Crystals that contain arsenic: density of states near the Fermi level, mean nearest-neighbour distance and density

This table lists the density of states near the Fermi level, mean nearest-neighbour distance and density of 11 crystals that contain arsenic, calculated with LDA in VASP 6.6.1.

| crystal | structure | DOS within 0.2 eV of the Fermi level (states/eV per atom) | mean nearest-neighbour distance (Å) | density (g/cm³) |
|---|---|---|---|---|
| In2BAsP2 | P-3m1 | 0.42 | 2.5908 | 6.13 |
| WAs | I4_1md | 0.62 | 2.5341 | 13.57 |
| InPt2As | Pmn2_1 | 0.29 | 2.5579 | 13.79 |
| GaB3As4 | R3m | 0.08 | 2.0945 | 5.44 |
| Ga4Sb2AsN | R3m | 0.20 | 2.3071 | 5.76 |
| Ga5Sb4As | P4/mmm | 0.50 | 2.9445 | 7.18 |
| AlAs | NiAs type | 0.20 | 2.6088 | 4.77 |
| InB2Sb2As | I-4m2 | 0.37 | 2.3237 | 5.98 |
| Cu3AsSe4 | I-42m | 0.31 | 2.3523 | 5.90 |
| GaIn2AsN2 | P3m1 | 0.09 | 2.1122 | 6.47 |
| BiAs6 | C2/m | 0.46 | 2.7025 | 7.39 |

Crystals with a higher density of states near the Fermi level tend to have a larger mean nearest-neighbour distance as well, although the relation is not strict. InB2Sb2As and AlAs run against the tendency: with a density of states near the Fermi level of 0.37 states/eV per atom against 0.20 states/eV per atom, InB2Sb2As has the higher density of states near the Fermi level, whereas its mean nearest-neighbour distance, 2.3237 Å against 2.6088 Å, is smaller. Within the table, the mean nearest-neighbour distance is largest for Ga5Sb4As, at 2.9445 Å, and smallest for GaB3As4, at 2.0945 Å.